# Table of formation energy, density of states near the Fermi level and density for crystals that contain zirconium

The values of formation energy, density of states near the Fermi level and density in this table are calculated, not measured. They come from PBEsol runs in VASP for 13 crystals that contain zirconium.

```
crystal,formation energy (eV/atom),DOS within 0.2 eV of the Fermi level (states/eV per atom),density (g/cm³)
Zr3Ta2C5 (P-6m2),-0.20,0.55,9.3
Zr3Ga (Cu3Au type),-0.38,0.70,7.2
ZrHfTa2Si4 (Pmm2),-0.45,0.42,9.3
ZrNiSi2 (P4/mmm),-0.57,0.47,6.0
Zr2MoC2N (P3m1),-0.86,0.37,7.5
Zr5Te4 (I4/m),-0.92,0.59,7.3
YZrPt4 (F-43m),-0.94,0.61,15.1
ZrTaNb2N4 (P4/mmm),-1.36,0.44,9.9
ZrNb4N5 (R-3m),-1.37,0.43,8.2
Zr2HfAl2N5 (R-3m),-1.58,0.23,7.7
ZrTiN2 (P-3m1),-1.61,0.42,6.3
Zr2HfTa2N5 (R-3m),-1.63,0.34,11.8
SrCaZrVO6 (F-43m),-3.06,0.32,4.9
```

The formation energy and the density of states near the Fermi level tend to rise together. Some crystals do not follow this. ZrHfTa2Si4 has a higher formation energy than YZrPt4, at -0.45 eV/atom against -0.94 eV/atom. Yet its density of states near the Fermi level is lower, at 0.42 states/eV per atom against 0.61 states/eV per atom.

The formation energy is highest for Zr3Ta2C5, with -0.20 eV/atom. It is lowest for SrCaZrVO6, with -3.06 eV/atom. The formation energy hardly separates Zr2HfAl2N5 (-1.58 eV/atom) from ZrTiN2 (-1.61 eV/atom). The density of states near the Fermi level does, with 0.23 states/eV per atom against 0.42 states/eV per atom.